Crystals of space group I4/m: calculated Young's modulus, elastic constant C33 and Debye temperature

Calculations with PET-OMat-S in UPET 0.3.1 supply the Young's modulus, elastic constant C33 and Debye temperature of the 17 crystals of space group I4/m gathered in the following table.

```json
[
  {"crystal": "In2Te5", "Young's modulus (GPa)": 32.6, "C33 (GPa)": 54.7, "elastic Debye temperature (K)": 157.1},
  {"crystal": "Ba2CuWSe6", "Young's modulus (GPa)": 32.8, "C33 (GPa)": 47.2, "elastic Debye temperature (K)": 155.7},
  {"crystal": "B2Te5", "Young's modulus (GPa)": 41.9, "C33 (GPa)": 96.6, "elastic Debye temperature (K)": 189.8},
  {"crystal": "Au4W", "Young's modulus (GPa)": 50.8, "C33 (GPa)": 163.4, "elastic Debye temperature (K)": 127.3},
  {"crystal": "Cu4W", "Young's modulus (GPa)": 93.7, "C33 (GPa)": 227.2, "elastic Debye temperature (K)": 246.5},
  {"crystal": "Ba2LaVO6", "Young's modulus (GPa)": 99.6, "C33 (GPa)": 233.1, "elastic Debye temperature (K)": 332.1},
  {"crystal": "Hf5S4", "Young's modulus (GPa)": 140.0, "C33 (GPa)": 189.7, "elastic Debye temperature (K)": 293.8},
  {"crystal": "Fe4Ni", "Young's modulus (GPa)": 166.6, "C33 (GPa)": 194.4, "elastic Debye temperature (K)": 411.1},
  {"crystal": "AlNi4", "Young's modulus (GPa)": 208.7, "C33 (GPa)": 251.1, "elastic Debye temperature (K)": 476.0},
  {"crystal": "Co4Rh", "Young's modulus (GPa)": 208.7, "C33 (GPa)": 200.4, "elastic Debye temperature (K)": 428.0},
  {"crystal": "CrPt4", "Young's modulus (GPa)": 214.0, "C33 (GPa)": 280.7, "elastic Debye temperature (K)": 283.0},
  {"crystal": "Sc4InN5", "Young's modulus (GPa)": 314.0, "C33 (GPa)": 331.5, "elastic Debye temperature (K)": 725.9},
  {"crystal": "Zr4HfN5", "Young's modulus (GPa)": 331.2, "C33 (GPa)": 492.4, "elastic Debye temperature (K)": 567.2},
  {"crystal": "Zr5CN4", "Young's modulus (GPa)": 353.4, "C33 (GPa)": 483.4, "elastic Debye temperature (K)": 640.6},
  {"crystal": "Sc4AlN5", "Young's modulus (GPa)": 353.5, "C33 (GPa)": 364.6, "elastic Debye temperature (K)": 875.7},
  {"crystal": "V5CN4", "Young's modulus (GPa)": 371.6, "C33 (GPa)": 616.0, "elastic Debye temperature (K)": 782.5},
  {"crystal": "Ta4NbC4", "Young's modulus (GPa)": 405.5, "C33 (GPa)": 585.3, "elastic Debye temperature (K)": 505.8}
]
```

Between Ba2CuWSe6 and V5CN4 lies the full spread in elastic constant C33, from 47.2 GPa to 616.0 GPa. Crystals with a higher Young's modulus mostly have a higher elastic constant C33 as well.

An exception appears with Hf5S4 and Cu4W. Although Hf5S4 has the higher Young's modulus (140.0 GPa against 93.7 GPa), its elastic constant C33 of 189.7 GPa is lower than the 227.2 GPa of Cu4W. In the comparison of Fe4Ni with Ba2LaVO6, the tendency is also broken. Here Fe4Ni shows the higher Young's modulus, 166.6 GPa as opposed to 99.6 GPa, but an elastic constant C33 of 194.4 GPa that is lower than the 233.1 GPa of Ba2LaVO6.